## Calculated minimum direct gaps of crystals of space group P6_3/mmc that contain oxygen

Using PW91 in FLEUR MaX-R8.1, the minimum direct gaps were calculated for 6 crystals of space group P6_3/mmc that contain oxygen, and these values make up the table below. For the structures, I used geometries that had been relaxed earlier with PBEsol. The column for mean atomic mass follows from the formula alone and is therefore not a calculated result.

\begin{tabular}{lrr}
\hline
crystal & minimum direct gap (eV) & mean atomic mass (u) \\
\hline
LiO & 2.248 & 11.5 \\
AlCuO2 & 2.568 & 30.6 \\
CuScO2 & 2.362 & 35.1 \\
GaCuO2 & 1.713 & 41.3 \\
InCuO2 & 0.765 & 52.6 \\
LuGaO3 & 2.848 & 58.5 \\
\hline
\end{tabular}

For these crystals, the mean atomic mass and the minimum direct gap vary without any clear connection to each other. The minimum direct gap ranges from 0.765 eV for InCuO2, which has the smallest minimum direct gap, up to 2.848 eV for LuGaO3, which has the largest minimum direct gap. The series AlCuO2 2.568 eV, GaCuO2 1.713 eV, InCuO2 0.765 eV shows a steady fall in minimum direct gap as one element is replaced by the next one down its group.